### Density of states near the Fermi level and work function for a set of films with (001) faces

Here we collect calculated values of the density of states near the Fermi level and work function for 19 films with (001) faces. Every value comes from r2SCAN calculations run in VASP 6.6.1. Before these calculations, the structures were relaxed using PBEsol, which is not the method used for the values here.

| crystal | crystal structure | film | DOS within 0.2 eV of the Fermi level (states/eV per atom) | work function (eV) |
|---|---|---|---|---|
| Ni3TeS2(001) | – | 14 Å, Te at the surface | 0.660 | 4.108 |
| PaC2(001) | – | 9 Å, C at the surface | 0.698 | 4.427 |
| CoWP(001) | Pnma | 6.7 Å | 0.602 | 4.260 |
| NiSi(001) | – | 9 Å, Ni at the surface | 0.302 | 4.796 |
| MoB(001) | Cmcm | 7.7 Å | 0.618 | 4.212 |
| HfC(001) | rock salt | 11.5 Å | 0.127 | 4.175 |
| Ti(001) | fcc | 12.2 Å | 1.946 | 4.084 |
| CrSb2(001) | Pnnm | 6.3 Å | 0.448 | 4.261 |
| AuSn4(001) | Ccce | 12.9 Å | 0.435 | 4.288 |
| Nb5Te4(001) | I4/m | 5.4 Å | 0.705 | 4.083 |
| Ti2N(001) | rutile | 7.5 Å | 0.831 | 3.139 |
| Pd3Bi2As4(001) | – | 9 Å, Bi at the surface | 0.482 | 4.425 |
| HfN(001) | rock salt | 11.2 Å | 0.297 | 2.106 |
| LaC2(001) | I4/mmm | 13.1 Å | 0.331 | 3.881 |
| CoPt(001) | – | 9 Å, Pt at the surface | 0.832 | 5.087 |
| Hf3Pd3Si2Pb(001) | – | 11 Å, Pb at the surface | 0.500 | 4.020 |
| WMo(001) | P2_1/m | 20.5 Å | 0.595 | 4.325 |
| Sn9As2(001) | – | 9 Å, As at the surface | 0.620 | 4.339 |
| Nb2W5(001) | C2/m | 5.2 Å | 0.949 | 3.977 |

Sorting the crystals by work function does not bring any clear order to the density of states near the Fermi level. If we separate out the 3 crystals that contain hafnium, their mean work function comes to 3.434 eV, compared with 4.231 eV for the rest.